## Computed ionisation energy, electron affinity and minimum direct gap for films with (001) faces

For 7 films with (001) faces, the ionisation energy, electron affinity and minimum direct gap were calculated with PBE using PySCF 2.15.1. The results are tabulated below. The geometries came from an earlier relaxation with r2SCAN.

```
crystal    crystal structure    film  ionisation energy (eV)  electron affinity (eV)  minimum direct gap (eV)
SrTe(001)          rock salt  13.4 Å                    4.12                     2.0                      2.1
BaSe(001)          rock salt   6.7 Å                    4.18                     1.9                      2.2
BaO2(001)             I4/mmm  10.3 Å                    4.41                     2.1                      2.3
InAs(001)               Pa-3  11.3 Å                    4.65                     4.3                      0.4
SnS2(001)              Fd-3m  10.5 Å                    5.90                     5.0                      0.9
CsI3(001)               Pnma  10.1 Å                    5.91                     4.1                      1.9
LiBr(001)          rock salt  16.5 Å                    6.87                     1.9                      5.0
```

The highest ionisation energy in the table belonged to LiBr(001) (6.87 eV), the lowest to SrTe(001) (4.12 eV). No clear relation between the ionisation energy and the electron affinity appeared in this table.